### Crystals that contain niobium: minimum optical phonon frequency and elastic constant C13

The following table collects calculated minimum optical phonon frequency and elastic constant C13 for 17 crystals that contain niobium. We obtain them with SevenNet-l3i5 in SevenNet.

| crystal | structure | min. optical phonon at Γ (cm⁻¹) | C13 (GPa) |
|---|---|---|---|
| LiNbO3 | R-3c | -201.83 | 98 |
| HfNb2V2N5 | I4mm | 62.01 | 170 |
| Nb3AlPtW3 | R3 | 70.95 | 169 |
| ZrNbN2 | P-6 | 136.26 | 134 |
| TiTaNbSi3 | I4mm | 46.30 | 23 |
| TiNbCo8W2 | P3m1 | 36.13 | 171 |
| Zr7NbC4 | R3m | 137.47 | 79 |
| NbVMo | I4mm | 153.87 | 166 |
| ZrNbC2 | P4/nmm | 109.14 | 96 |
| TiTaNbC3 | I4mm | 123.37 | 130 |
| NbAl5CuW | P4/mmm | 67.02 | 82 |
| Nb2W3 | R-3m | 94.40 | 212 |
| NbAlN2 | P-6 | 162.89 | 130 |
| Nb5P6 | P6_3/mcm | -44.23 | 81 |
| ZrHfNbN3 | I4mm | 102.18 | 172 |
| YNbSi2O8 | I-4 | 157.43 | 145 |
| Na2TaNbO6 | P4/m | -123.96 | 58 |

Knowing the elastic constant C13 of a crystal in this table tells us little about its minimum optical phonon frequency.

A negative value among the phonon frequencies signals an imaginary frequency. It follows that this form of the structure is not stable.